### Crystals that contain aluminium: calculated mean nearest-neighbour distance, Poisson's ratio and refractive index

Table 1 gives calculated values of mean nearest-neighbour distance, Poisson's ratio and refractive index for 14 crystals that contain aluminium. The calculations used PBEsol and were run in the unnamed plane-wave code.

\begin{tabular}{lrrr}
\hline
crystal & mean nearest-neighbour distance (Å) & Poisson's ratio & long-wavelength refractive index \\
\hline
ScZnAlO4 (Imma) & 1.96 & 0.289 & 2.023 \\
ScAlCuAgS4 (I-4) & 2.32 & 0.415 & 2.710 \\
Sc4AlInN6 (C2/m) & 2.16 & 0.224 & 3.033 \\
AlGa5N6 (R3) & 1.92 & 0.261 & 2.373 \\
BeAl2SiN4 (I-42m) & 1.80 & 0.233 & 2.151 \\
Al4CdAs4Se (R3m) & 2.46 & 0.289 & 3.040 \\
Li3AlGa2O6 (P-31m) & 2.00 & 0.298 & 1.878 \\
Mg2AlAgS4 (I-42m) & 2.34 & 0.363 & 2.242 \\
Li2Al2SeS3 (C2) & 2.32 & 0.306 & 2.143 \\
AlAgSiTe2Se2 (C2) & 2.44 & 0.272 & 3.005 \\
Al2Ga2SnO8 (C2/m) & 1.85 & 0.301 & 1.904 \\
Al2Au2SeS3 (C2) & 2.31 & 0.336 & 2.849 \\
Al4GaP5 (I-4) & 2.36 & 0.271 & 2.955 \\
AlGa2P3 (I-4m2) & 2.36 & 0.254 & 3.132 \\
\hline
\end{tabular}

In most cases, a larger mean nearest-neighbour distance goes with a higher refractive index. Li3AlGa2O6 runs against this tendency when compared with BeAl2SiN4. Its mean nearest-neighbour distance is larger, with 2.00 Å as opposed to 1.80 Å. Its refractive index, however, is lower, with 1.878 as opposed to 2.151.

Another exception involves Mg2AlAgS4 and Sc4AlInN6. Here Mg2AlAgS4 has a larger mean nearest-neighbour distance, 2.34 Å versus 2.16 Å. Its refractive index of 2.242 is still lower than the 3.033 of Sc4AlInN6. Crystals that contain oxygen number 3 in this table. Their mean refractive index is 1.935, compared with 2.694 for the others.